# Crystals that contain gallium: band gaps

This exercise uses 12 crystals that contain gallium. Their band gaps come from calculations with MS2 in VASP. The crystal structures were relaxed beforehand with PBE. The mean atomic mass does not come from the calculations. It is found from the formula alone.

\begin{tabular}{lrr}
\hline
crystal & mean atomic mass (u) & band gap (eV) \\
\hline
Sc2AlGaN4 (P4/mmm) & 30 & 0.42 \\
GaInP2 (R3m) & 62 & 0.95 \\
HfGaN2F (P-6m2) & 59 & 1.62 \\
GaIn7Sb7As (R3m) & 113 & 0.00 \\
Al3Ga5N8 (P3m1) & 34 & 2.56 \\
AlGaIn2O6 (P-6m2) & 42 & 1.84 \\
AlGaIn2S6 (P-6m2) & 52 & 0.58 \\
Ga2In3Sb3As2 (R3m) & 100 & 0.00 \\
AlGaIn2Se6 (P-6m2) & 80 & 0.00 \\
Sc2AlGaAs4 (P4/mmm) & 61 & 0.00 \\
Sc2AlGaSb4 (P4/mmm) & 84 & 0.00 \\
Ga3As2P (P3m1) & 65 & 0.96 \\
\hline
\end{tabular}

Going down the group in AlGaIn2O6 1.84 eV, AlGaIn2S6 0.58 eV, AlGaIn2Se6 0.00 eV, the band gap falls step by step. Crystals with a larger band gap mostly have a lower mean atomic mass. The trend has exceptions. One is HfGaN2F. Its band gap is 1.62 eV, above the 0.42 eV of Sc2AlGaN4. But its mean atomic mass, 59 u, is higher than the 30 u of Sc2AlGaN4. Another exception is Ga3As2P compared with AlGaIn2S6. Its band gap is larger: 0.96 eV, while AlGaIn2S6 has 0.58 eV. Still, its mean atomic mass of 65 u is higher than the 52 u of AlGaIn2S6. On average, the band gap is 1.53 eV for the crystals that contain nitrogen, of which there are 3. It is 0.48 eV for the rest.